Distance to the site's neighbours and change in volume per atom, point defects in crystals that contain gold

The distance to the site's neighbours and change in volume per atom of 9 point defects in crystals that contain gold were calculated with PBE, using SIESTA, and are given in the table.

| crystal | crystal structure | defect | mean distance to neighbours (Å) | change in volume (%) |
|---|---|---|---|---|
| Au | Cmcm | 6.25% Ag, +0.8% biaxial strain in the (11-20) plane | 2.96 | 0.005 |
| CuAuSn2 | P3m1 | 16.7% In | 2.77 | −0.509 |
| CuAu5Sn6 | P-3m1 | 6.67% Pd | 2.83 | −0.855 |
| LuInAu2 | Heusler | 12.5% Sc | 2.94 | −0.735 |
| La2AuPt | Amm2 | 25% Sr | 3.18 | 0.792 |
| LaAuSn | P6_3mc | 16.7% Li, +1.2% biaxial strain in the (0001) plane | 3.07 | −0.040 |
| Li3Au | Fm-3m | Pt-doped, cell of 32 atoms | 2.65 | −0.889 |
| AuBiO3 | Ama2 | 16.7% N | 2.00 | −0.547 |
| Au5Sn | R32 | In-doped, cell of 24 atoms | 2.97 | −0.298 |

Distance to the site's neighbours spans from 2.00 Å for AuBiO3 with 16.7% N to 3.18 Å for La2AuPt with 25% Sr. A larger change in volume per atom generally goes with a larger distance to the site's neighbours here, though not in every case. Compare CuAuSn2 with 16.7% In and LuInAu2 with 12.5% Sc. CuAuSn2 with 16.7% In has a larger change in volume per atom (−0.509 % vs −0.735 %), but its distance to the site's neighbours is smaller: 2.77 Å vs 2.94 Å.